We calculate the net spin moment per atom and degree of spin polarisation near the Fermi level of 7 crystals of three elements. We use PBE and run the calculations in Quantum ESPRESSO 7.5. The table below shows the results. PBEsol provides the relaxed structures. The calculations here start from them. We list the mean atomic mass for comparison. It comes from the formula, not from the calculations.

<table>
<tr><th>crystal</th><th>structure</th><th>net moment per atom (μB)</th><th>degree of spin polarisation (%)</th><th>mean atomic mass (u)</th></tr>
<tr><td>NiReBi</td><td>half-Heusler</td><td>0.93</td><td>50</td><td>151</td></tr>
<tr><td>LaFeNi4</td><td>P-6m2</td><td>0.63</td><td>58</td><td>72</td></tr>
<tr><td>CoAuAs</td><td>P-62m</td><td>0.33</td><td>60</td><td>110</td></tr>
<tr><td>Co6WMo</td><td>P-6m2</td><td>0.21</td><td>8</td><td>79</td></tr>
<tr><td>Nb2VN3</td><td>Immm</td><td>0.17</td><td>23</td><td>46</td></tr>
<tr><td>RuBiO3</td><td>R3m</td><td>0.07</td><td>1</td><td>72</td></tr>
<tr><td>TiWO4</td><td>P-4m2</td><td>0.07</td><td>33</td><td>49</td></tr>
</table>

The table shows a trend. The net spin moment per atom is usually larger in crystals whose mean atomic mass is higher. LaFeNi4 has a mean atomic mass of 72 u and a net spin moment per atom of 0.63 μB. Co6WMo has a higher mean atomic mass, 79 u. Its net spin moment per atom, 0.21 μB, is nonetheless smaller. This pair goes against the trend.